**Exercise: elastic constant C11 and product of resistivity and mean free path for a set of crystals of two elements**

The table below listed the elastic constant C11 and product of resistivity and mean free path of 10 crystals of two elements, all calculated with PBEsol in Quantum ESPRESSO.

| crystal | C11 (GPa) | resistivity × mean free path (×10⁻¹⁶ Ω m²) |
|---|---|---|
| CuAg3 (Cu3Au type) | 158 | 8.6 |
| NbRh (P4/mmm) | 399 | 5.6 |
| MgAu (CsCl type) | 110 | 8.8 |
| TiMo2 (CdI2 type) | 314 | 6.6 |
| FeN (zinc blende) | 363 | 7.0 |
| CuIr (P4/mmm) | 408 | 4.4 |
| YPt3 (Cu3Au type) | 284 | 10.0 |
| BeNi (CsCl type) | 272 | 6.7 |
| MgAg (CsCl type) | 91 | 9.1 |
| LiZn (Fd-3m) | 68 | 8.3 |

Of all entries, CuIr had the highest elastic constant C11 (408 GPa) and LiZn the lowest elastic constant C11 (68 GPa). On the whole, the product of resistivity and mean free path was smaller where the elastic constant C11 was higher. Comparing YPt3 with LiZn gave a counterexample. The elastic constant C11 of YPt3, 284 GPa, was higher than that of LiZn, 68 GPa, whereas its product of resistivity and mean free path, 10.0 ×10⁻¹⁶ Ω m², was larger than the 8.3 ×10⁻¹⁶ Ω m² found for LiZn.